### Computed volume per atom and density for a set of crystals that contain lithium

This entry collects the volume per atom and density of 16 crystals that contain lithium. The values are results of PBEsol calculations performed with VASP 6.6.1. The values of mean atomic mass are taken from the formula of each crystal and were not calculated.

| crystal | structure | volume per atom (Å³) | density (g/cm³) | mean atomic mass (u) |
|---|---|---|---|---|
| LiTaSe2 | P-3m1 | 17.71 | 8.1 | 86.5 |
| LiHfSe2 | P-3m1 | 19.08 | 7.5 | 85.8 |
| LiPbO3 | R3c | 11.86 | 7.3 | 52.4 |
| LiBiSe2 | P-1 | 24.70 | 6.3 | 93.5 |
| Li3TaO4 | I4/mmm | 8.84 | 6.2 | 33.2 |
| LiTlSe2 | P-4m2 | 26.59 | 5.8 | 92.3 |
| Li2RuN2 | P-3m1 | 8.66 | 5.5 | 28.6 |
| KBaLiZnF6 | F-43m | 13.00 | 4.6 | 36.3 |
| LiNbO3 | R-3 | 10.99 | 4.5 | 29.6 |
| LiSiI5 | Immm | 38.60 | 4.1 | 95.6 |
| LiSnBr3 | cubic perovskite | 37.64 | 3.2 | 73.1 |
| Li3SI | Pm-3m | 20.50 | 2.9 | 36.0 |
| LiCl | R3m | 20.08 | 1.8 | 21.2 |
| LiCl | P6_3mc | 20.14 | 1.7 | 21.2 |
| LiH | P6_3mc | 8.77 | 0.8 | 4.0 |
| LiH | P2_1/m | 9.14 | 0.7 | 4.0 |

In general, a higher mean atomic mass is accompanied by a larger volume per atom, though the relation is not strict. The tendency does not hold for LiPbO3 and LiCl (P6_3mc). With a mean atomic mass of 52.4 u, LiPbO3 lies above LiCl (P6_3mc) at 21.2 u, yet the volume per atom of LiPbO3 is smaller, with 11.86 Å³ against 20.14 Å³.